## Computed formation energy, density and extinction coefficient at 193 nm for a set of crystals that contain tellurium

For 10 crystals that contain tellurium, the formation energy, density and extinction coefficient at 193 nm listed here were calculated with r2SCAN, using VASP. Mean atomic masses are taken from the formula rather than from the calculations.

\begin{tabular}{lrrrrr}
\hline
crystal & structure & mean atomic mass (u) & formation energy (eV/atom) & density (g/cm³) & extinction coefficient at 193 nm \\
\hline
Pb3Te2Se & I4/mmm & 159.30 & -0.548 & 7.98 & 1.21 \\
Ag4TeSe5 & I4/m & 95.39 & -0.077 & 7.25 & 1.59 \\
Ag4TeSe2S3 & C2/m & 81.32 & -0.052 & 6.64 & 1.64 \\
Cu2HgGeTe4 & I-42m & 113.84 & -0.153 & 6.59 & 2.07 \\
LaTeO & Cmce & 94.17 & -2.642 & 6.59 & 1.74 \\
Ag4TeSeS4 & Cm & 76.63 & -0.049 & 6.38 & 1.68 \\
ZnCuTe2 & P3m1 & 96.03 & -0.283 & 5.98 & 2.14 \\
In2Te3 & I4\_1md & 122.49 & -0.435 & 4.80 & 1.95 \\
Zn3Be2TeS4 & R3m & 47.00 & -0.875 & 4.08 & 2.13 \\
AlGaTeS2 & Pmm2 & 57.69 & -0.873 & 3.71 & 2.00 \\
\hline
\end{tabular}

Crystals with a higher extinction coefficient at 193 nm mostly have a lower density. One exception is ZnCuTe2: its extinction coefficient at 193 nm is higher than that of AlGaTeS2 (2.14 against 2.00), yet its density, 5.98 g/cm³, is higher than that of AlGaTeS2, 3.71 g/cm³. Splitting the table, the 4 crystals that contain selenium average 1.53 in extinction coefficient at 193 nm, and the rest 2.00. ZnCuTe2 and Zn3Be2TeS4 have nearly the same extinction coefficient at 193 nm (2.14 and 2.13) but clearly different densities (5.98 g/cm³ and 4.08 g/cm³).

These calculations leave open whether all of the crystals can be made. Some of them exist only on paper.